## Tungsten-doped crystals: distance to the site's neighbours and change in volume per atom

Here 8 tungsten-doped crystals are set side by side by their distance to the site's neighbours and change in volume per atom. Every value was computed with r2SCAN+D3(BJ) using the unnamed code.

<table>
<tr><th>crystal</th><th>crystal structure</th><th>defect</th><th>mean distance to neighbours (Å)</th><th>change in volume (%)</th></tr>
<tr><td>Sr2TiO4</td><td>I4/mmm</td><td>W-doped, cell of 63 atoms</td><td>1.940</td><td>0.700</td></tr>
<tr><td>InAs</td><td>zinc blende</td><td>W-doped, cell of 32 atoms</td><td>2.445</td><td>-0.838</td></tr>
<tr><td>Hf5NbC6</td><td>P-3m1</td><td>W-doped, cell of 48 atoms</td><td>2.230</td><td>-0.426</td></tr>
<tr><td>Cu2ZnSnS4</td><td>I-42m</td><td>W-doped, cell of 32 atoms</td><td>2.284</td><td>2.678</td></tr>
<tr><td>GaP</td><td>zinc blende</td><td>W-doped, cell of 32 atoms</td><td>2.337</td><td>0.348</td></tr>
<tr><td>TaTe4</td><td>P4/mcc</td><td>W-doped, cell of 40 atoms</td><td>2.843</td><td>-0.234</td></tr>
<tr><td>Mo4Se5S3</td><td>Cm</td><td>W-doped, cell of 24 atoms</td><td>2.497</td><td>0.100</td></tr>
<tr><td>ZrHfC</td><td>Pmn2_1</td><td>W-doped, cell of 24 atoms</td><td>2.145</td><td>-1.946</td></tr>
</table>

Knowing the distance to the site's neighbours of a crystal here says little about its change in volume per atom, as the two do not follow each other in any clear way. Of all the crystals listed, W-doped Cu2ZnSnS4 has the largest change in volume per atom, namely 2.678 %, and W-doped ZrHfC the smallest, namely -1.946 %.